**Computed mean nearest-neighbour distance and formation energy of crystals of space group P-6m2**

The table lists the mean nearest-neighbour distance and formation energy of 9 crystals of space group P-6m2, which we calculate with PBE+D3(BJ) in Quantum ESPRESSO 7.5. Unlike the other columns, the mean atomic mass results from the formula alone.

```json
[
  {"crystal": "AlB7Sb8", "mean nearest-neighbour distance (Å)": 2.178, "formation energy (eV/atom)": 0.9203, "mean atomic mass (u)": 67},
  {"crystal": "InB3N4", "mean nearest-neighbour distance (Å)": 1.703, "formation energy (eV/atom)": 0.8025, "mean atomic mass (u)": 25},
  {"crystal": "AlP5N6", "mean nearest-neighbour distance (Å)": 1.826, "formation energy (eV/atom)": 0.3172, "mean atomic mass (u)": 22},
  {"crystal": "Al6SiGe", "mean nearest-neighbour distance (Å)": 2.789, "formation energy (eV/atom)": 0.1024, "mean atomic mass (u)": 33},
  {"crystal": "CuHgS2", "mean nearest-neighbour distance (Å)": 2.333, "formation energy (eV/atom)": 0.0120, "mean atomic mass (u)": 82},
  {"crystal": "GaInTe2", "mean nearest-neighbour distance (Å)": 2.691, "formation energy (eV/atom)": -0.2714, "mean atomic mass (u)": 110},
  {"crystal": "AlBN2", "mean nearest-neighbour distance (Å)": 1.657, "formation energy (eV/atom)": -0.4104, "mean atomic mass (u)": 16},
  {"crystal": "Ga2SeS", "mean nearest-neighbour distance (Å)": 2.407, "formation energy (eV/atom)": -0.6374, "mean atomic mass (u)": 63},
  {"crystal": "AlB5N6", "mean nearest-neighbour distance (Å)": 1.526, "formation energy (eV/atom)": -0.7521, "mean atomic mass (u)": 14}
]
```

The mean nearest-neighbour distance and the mean atomic mass tend to move together: where the mean nearest-neighbour distance is larger, the mean atomic mass is usually higher too. Al6SiGe departs from this tendency. Its mean nearest-neighbour distance is larger than that of CuHgS2 (2.789 Å against 2.333 Å), but its mean atomic mass is lower (33 u against 82 u).